Listed: maximum shift of a host atom and outward shift of the neighbours of 11 point defects in crystals that contain palladium. All values were calculated with PET-OMAD-S in UPET.

\begin{tabular}{lrrrr}
\hline
crystal & crystal structure & defect & max. shift of a host atom (Å) & mean outward shift of neighbours (Å) \\
\hline
Cd2PdPt & C2/m & Cd vacancy, cell of 35 atoms & 0.132 & -0.07 \\
LiPd7 & Fm-3m & Pd vacancy (next to 2 Li and 10 Pd), cell of 31 atoms & 0.055 & -0.04 \\
PdPb2 & I4/mcm & Pb vacancy, cell of 23 atoms & 0.268 & -0.03 \\
ZnPd & R-3m & Zn-on-Pd antisite, cell of 32 atoms & 0.054 & -0.01 \\
CaPd2P2 & I4/mmm & Ca vacancy, cell of 24 atoms & 0.026 & 0.00 \\
Pd5PtSi3 & Amm2 & Pd vacancy (site 3 of 3), cell of 26 atoms & 0.139 & 0.00 \\
NbPd3 & I4/mmm & Nb vacancy, cell of 35 atoms & 0.036 & 0.01 \\
PdPtSi & half-Heusler & Pd-on-Pt antisite, cell of 24 atoms & 0.015 & 0.02 \\
ZnAl4Pd & R-3m & Zn-on-Pd antisite, cell of 24 atoms & 0.030 & 0.03 \\
InPd & P4/mmm & In vacancy, +1\% biaxial strain in the (001) plane, cell of 31 atoms & 0.173 & 0.07 \\
Pd3Bi2S2 & R-3m & Bi-on-S antisite, cell of 28 atoms & 0.484 & 0.14 \\
\hline
\end{tabular}

The maximum shift of a host atom does not follow the outward shift of the neighbours in any clear way here. The maximum shift of a host atom ranges from 0.015 Å for the Pd-on-Pt antisite in PdPtSi to 0.484 Å for the Bi-on-S antisite in Pd3Bi2S2.